## Volume per atom and heat capacity at 300 K of crystals of space group Pm-3m

The table below lists the volume per atom and heat capacity at 300 K of 12 crystals of space group Pm-3m, calculated with PBEsol in VASP 6.6.1. The mean atomic mass was not a result of the calculations. It followed from the chemical formula.

| crystal | volume per atom (Å³) | isobaric heat capacity at 300 K (J/(K·mol of atoms)) | mean atomic mass (u) |
|---|---|---|---|
| Ti3NbH8 | 7.16 | 9.42 | 20.38 |
| TiNb3H8 | 7.50 | 9.47 | 27.89 |
| SrB6 | 10.40 | 13.52 | 21.78 |
| ScIn3N4 | 12.27 | 21.26 | 55.68 |
| CoNi3Si8 | 12.81 | 21.46 | 38.31 |
| Sr3CaF8 | 15.31 | 23.16 | 37.91 |
| Sc4As3P | 19.44 | 23.20 | 54.45 |
| Y3ScS4 | 19.65 | 23.55 | 54.99 |
| LaY3As4 | 25.01 | 24.19 | 88.16 |
| Sc4Bi3Sb | 25.80 | 24.30 | 116.07 |
| La3YAs4 | 27.39 | 24.41 | 100.67 |
| K4ICl3 | 34.34 | 26.41 | 48.71 |

The ranking by heat capacity at 300 K matched the ranking by volume per atom for every crystal in the table. The heat capacity at 300 K was highest for K4ICl3 (26.41 J/(K·mol of atoms)) and lowest for Ti3NbH8 (9.42 J/(K·mol of atoms)).